Crystals of space group Pmm2: formation energy, shear modulus, Poisson's ratio and transverse speed of sound

This table gives formation energy, shear modulus, Poisson's ratio and transverse speed of sound for 13 crystals of space group Pmm2. They were computed in UPET at the PET-OMat-S level.

| crystal | formation energy (eV/atom) | shear modulus (GPa) | Poisson's ratio | transverse speed of sound (km/s) |
|---|---|---|---|---|
| GaAuAsP | -0.04 | 15.6 | 0.39 | 1.51 |
| In3Ni6CuAu2 | 0.00 | 39.8 | 0.35 | 2.02 |
| Co4Ni5Cu3 | 0.09 | 76.4 | 0.32 | 2.91 |
| CuIrMo2 | -0.05 | 89.8 | 0.33 | 2.64 |
| HfVW2Si4 | -0.18 | 63.7 | 0.34 | 2.58 |
| TiWGe2 | -0.12 | 59.7 | 0.33 | 2.46 |
| NiPd2Pt | -0.02 | 54.8 | 0.37 | 2.02 |
| MnNiPd2 | -0.11 | 51.8 | 0.34 | 2.31 |
| Co4Ni2Cu5Pt | 0.07 | 61.8 | 0.34 | 2.46 |
| AlNi2Cu | -0.27 | 64.5 | 0.32 | 2.95 |
| Mn2FeNi4Pt | -0.14 | 74.9 | 0.26 | 2.70 |
| YScIn2N4 | -0.78 | 86.6 | 0.27 | 3.61 |
| ZnHgTeSe | -0.36 | 17.8 | 0.32 | 1.65 |

At 89.8 GPa, the shear modulus of CuIrMo2 is the highest in the table. The lowest is that of GaAuAsP, at 15.6 GPa. The transverse speed of sound and the shear modulus tend to rise together: a higher transverse speed of sound usually goes with a higher shear modulus. Compare AlNi2Cu and CuIrMo2: the transverse speed of sound is 2.95 km/s for AlNi2Cu and 2.64 km/s for CuIrMo2, while the shear modulus is 64.5 GPa and 89.8 GPa. So the crystal with the higher transverse speed of sound here has the lower shear modulus.